## Crystals that contain oxygen compared by formation energy, band gap and effective electron mass

The formation energy, band gap and effective electron mass of 15 crystals that contain oxygen were calculated with LDA, using GPAW, and are collected in the table. The mean atomic mass is not a calculated result. It follows from the formula.

\begin{tabular}{lrrrr}
\hline
crystal & formation energy (eV/atom) & band gap (eV) & electron mass (mₑ) & mean atomic mass (u) \\
\hline
SiO2 (P6\_222) & -3.03 & 5.48 & 0.53 & 20.0 \\
Al2O3 (R-3c) & -3.40 & 6.31 & 0.40 & 20.4 \\
ScAlO3 (R-3) & -3.61 & 4.47 & 2.48 & 24.0 \\
ZrSiO4 (Pmmn) & -3.02 & 2.49 & 0.40 & 30.6 \\
Mg2Zn3O5 (Cm) & -2.18 & 1.62 & 0.25 & 32.5 \\
ZrGeO4 (Pmmn) & -2.72 & 1.26 & 0.28 & 38.0 \\
SiGeSn2O8 (I-4) & -2.16 & 1.94 & 0.23 & 38.8 \\
ZrO2 (P2\_1/c) & -3.89 & 3.59 & 1.34 & 41.1 \\
Ba2ZrSi2O8 (P4bm) & -3.37 & 4.31 & 0.51 & 42.3 \\
ScInCu2O4 (C2/m) & -1.97 & 1.25 & 0.50 & 43.9 \\
BaSrZr2O6 (Pmm2) & -3.66 & 3.23 & 0.56 & 50.3 \\
SrO (rock salt) & -3.07 & 3.18 & 0.50 & 51.8 \\
HfGeO3 (cubic perovskite) & -2.40 & 1.48 & 0.28 & 59.8 \\
ZrHf3O8 (P-43m) & -3.86 & 4.26 & 0.91 & 62.9 \\
Lu2Ge2O5 (P-3m1) & -2.39 & 0.48 & 0.36 & 63.9 \\
\hline
\end{tabular}

At 2.48 mₑ, the effective electron mass of ScAlO3 is the largest in the table. That of SiGeSn2O8, 0.23 mₑ, is the smallest. Crystals with a higher formation energy mostly have a smaller effective electron mass. Compare ScInCu2O4 with ZrGeO4: the formation energy is -1.97 eV/atom and -2.72 eV/atom respectively, so ScInCu2O4 has the higher formation energy, yet its effective electron mass is larger (0.50 mₑ against 0.28 mₑ). SiO2 and Al2O3 are a further exception. SiO2 has the higher formation energy (-3.03 eV/atom against -3.40 eV/atom), yet its effective electron mass of 0.53 mₑ is larger than that of Al2O3, which is 0.40 mₑ. The formation energy hardly differs between ScAlO3 and BaSrZr2O6 (-3.61 eV/atom, -3.66 eV/atom), while the effective electron mass does: 2.48 mₑ against 0.56 mₑ.